### Calculated effective hole mass and minimum direct gap for crystals that contain arsenic

Below are the effective hole mass and minimum direct gap of 11 crystals that contain arsenic. All values were calculated with PBE+D3 using CP2K. Before these calculations, we relaxed all structures with PBE.

```
crystal      structure  hole mass (mₑ)  minimum direct gap (eV)
Al2Ga2InAs5         Cm           0.094                     0.50
Al4AsP3            R3m           0.339                     2.25
Al6GaAs6N         Imm2           0.211                     0.95
Al3GaIn2As6         Cm           0.107                     0.50
AlGa2SbAs2          Cm           0.066                     0.32
Al6GaAs6P         Imm2           0.250                     1.47
Al4SbAsP2           Cm           0.252                     0.95
LiGaAsI            R3m           0.156                     0.67
Ga3BAs4          P-43m           0.099                     0.52
Al5As4P            R3m           0.262                     1.90
Ga3AlAs4         P-43m           0.077                     0.45
```

Al4AsP3 comes out on top for minimum direct gap with 2.25 eV, while AlGa2SbAs2 sits at the bottom with 0.32 eV. Where the minimum direct gap is larger, the effective hole mass is usually larger too. The trend does not hold for Al6GaAs6P compared with Al4SbAsP2. With 1.47 eV against 0.95 eV, Al6GaAs6P has the larger minimum direct gap, but its effective hole mass of 0.250 mₑ is smaller than that of Al4SbAsP2, which is 0.252 mₑ. Averaged over the 4 crystals that contain phosphorus, the minimum direct gap is 1.64 eV. The other crystals average 0.56 eV.